**Lattice parameter c and volume per atom calculated for crystals of space group Cmmm that contain bromine**

Calculated values of the lattice parameter c and volume per atom are reported for 14 crystals of space group Cmmm that contain bromine. VASP was used throughout, with PBE+D3(BJ) as the method.

\begin{tabular}{lrr}
\hline
crystal & c (Å) & volume per atom (Å³) \\
\hline
TiH2Br2 & 3.703 & 22.09 \\
AlCuBr4 & 3.720 & 24.53 \\
LiAlBr4 & 3.753 & 24.53 \\
TiBr2F2 & 3.907 & 24.54 \\
LiGaBr4 & 3.835 & 25.10 \\
LiScBr4 & 3.895 & 26.60 \\
NaAlBr4 & 3.853 & 27.31 \\
LiInBr4 & 4.015 & 27.44 \\
AlAuBr4 & 3.791 & 27.44 \\
GaAuBr4 & 3.867 & 27.89 \\
HfBr2F2 & 4.129 & 28.22 \\
OsI2Br2 & 3.964 & 28.50 \\
SbBr4 & 3.965 & 31.95 \\
TiBr2Cl2 & 4.800 & 35.29 \\
\hline
\end{tabular}

- On the whole, crystals with a larger lattice parameter c are found to have a larger volume per atom.
- This tendency does not hold for TiBr2F2 and AlAuBr4. Although TiBr2F2 has the larger lattice parameter c of the two (3.907 Å against 3.791 Å), its volume per atom, 24.54 Å³, is smaller than that of AlAuBr4, 27.44 Å³.
- The largest volume per atom in the table is found for TiBr2Cl2 (35.29 Å³), and the smallest for TiH2Br2 (22.09 Å³).